Below are the maximum gap near the Fermi level, distance to the site's neighbours and maximum atomic spin moment of 12 point defects in crystals that contain magnesium. The values come from PBEsol calculations done in VASP 6.6.1, not from measurement.

```
crystal    crystal structure                                          defect  max. gap near the Fermi level (eV)  mean distance to neighbours (Å)  max. spin moment of an atom (μB)
Mg6ZnCdO8             P4/mmm                      As-doped, cell of 32 atoms                                0.93                             2.75                              0.26
MgSiO3                  C2/m                                          25% Sb                                1.35                             2.37                              0.24
MgTiB2O6                 R-3                      Sb-doped, cell of 40 atoms                                3.05                             2.00                              0.30
Mg8SeS7                 P3m1                                         4.76% P                                2.50                             2.54                              0.29
MgZn3S4                   Pm                      As-doped, cell of 32 atoms                                1.77                             2.47                              0.28
MgF2                  rutile  25% O, −2.4% biaxial strain in the (001) plane                                4.99                             2.01                              0.71
Na2MgSe2                Ibam                       P-doped, cell of 30 atoms                                1.43                             2.90                              0.29
Y4MgZnS8               F-43m                                         12.5% P                                0.27                             2.34                              0.27
MgSiN2                   R3m                                         7.14% C                                0.61                             1.72                              0.31
Mg3ZnF8                 C2/m                                        8.33% Na                                5.76                             2.19                              0.11
Mg3GaInO6                R3m                       P-doped, cell of 33 atoms                                1.26                             2.43                              0.32
Na2MgC2O6                R-3                      Hg-doped, cell of 44 atoms                                2.49                             2.66                              0.38
```

We see no clear connection between the distance to the site's neighbours and the maximum atomic spin moment among these crystals. The largest distance to the site's neighbours belongs to P-doped Na2MgSe2, at 2.90 Å. The smallest belongs to MgSiN2 with 7.14% C, at 1.72 Å. Compare Sb-doped MgTiB2O6 (distance to the site's neighbours 2.00 Å, maximum atomic spin moment 0.30 μB) with MgF2 with 25% O (distance to the site's neighbours 2.01 Å, maximum atomic spin moment 0.71 μB): close in the first, clearly apart in the second.